For 9 crystals of space group Pmn2_1 that contain phosphorus, the band gap, lattice parameter c, mean nearest-neighbour distance and density were calculated with LDA, using CP2K. The results are gathered in the table below. Measured band gaps are usually larger than those calculated with LDA.

```
crystal	band gap (eV)	c (Å)	mean nearest-neighbour distance (Å)	density (g/cm³)
AlGaPN	0.00	5.64	2.0079	4.0
In2AsP	0.00	5.93	2.5509	5.3
Mn2CoNiP2	0.00	6.56	2.1997	7.5
Al2PN	0.24	5.48	2.0000	2.9
Ga2PN	0.00	5.68	2.0457	5.1
Bi2PICl2	0.80	8.15	2.7311	6.1
Al3AsP2	1.20	5.49	2.3629	2.9
AlInAsP	0.84	6.61	2.4344	4.4
Ga2AsP	1.02	5.50	2.3602	4.9
```

Of all the crystals listed, Bi2PICl2 has the largest lattice parameter c, at 8.15 Å. The smallest lattice parameter c belongs to Al2PN, at 5.48 Å. If we compare the density with the lattice parameter c, we see a general tendency for a higher density to come with a larger lattice parameter c. The tendency is not without exceptions. Compare In2AsP with AlInAsP: the density of In2AsP, 5.3 g/cm³, is higher than the 4.4 g/cm³ of AlInAsP, and yet the lattice parameter c of In2AsP, 5.93 Å, is smaller than that of AlInAsP, 6.61 Å. If we take the 3 crystals that contain nitrogen, their mean lattice parameter c is 5.60 Å. For the remaining crystals it is 6.37 Å.